Using PBE in GPAW, we calculated the density and formation energy of 14 crystals of space group P-6m2, and the results are collected in the table below.

\begin{tabular}{lrr}
\hline
crystal & density (g/cm³) & formation energy (eV/atom) \\
\hline
MgAl7 & 2.6 & 0.0247 \\
CaPbO2 & 7.2 & -1.8036 \\
TaNb5N6 & 9.5 & -1.1338 \\
TaNb3C4 & 8.0 & -0.4852 \\
BaPbP & 6.3 & -0.5408 \\
Sr7Mg & 2.6 & 0.0400 \\
MgZr4GeC2 & 5.7 & -0.6976 \\
InCu4Bi & 9.3 & 0.2224 \\
Y2MgC2 & 4.1 & 0.1584 \\
InAg3 & 9.4 & 0.0270 \\
W2CO & 15.0 & -0.2943 \\
AlTl3 & 9.5 & 0.1439 \\
NbCo6W & 11.1 & -0.1446 \\
CoCuSn2 & 8.2 & -0.0073 \\
\hline
\end{tabular}

The formation energy spans the range from -1.8036 eV/atom for CaPbO2 to 0.2224 eV/atom for InCu4Bi. As far as this table goes, the density and the formation energy seem to be unrelated. A similar density need not mean a similar formation energy. TaNb5N6 and InAg3 are all but level on density, at 9.5 g/cm³ and 9.4 g/cm³, but their formation energy comes to -1.1338 eV/atom and 0.0270 eV/atom respectively. Measured volumes are usually slightly smaller than those from PBE, which means its densities are slightly low.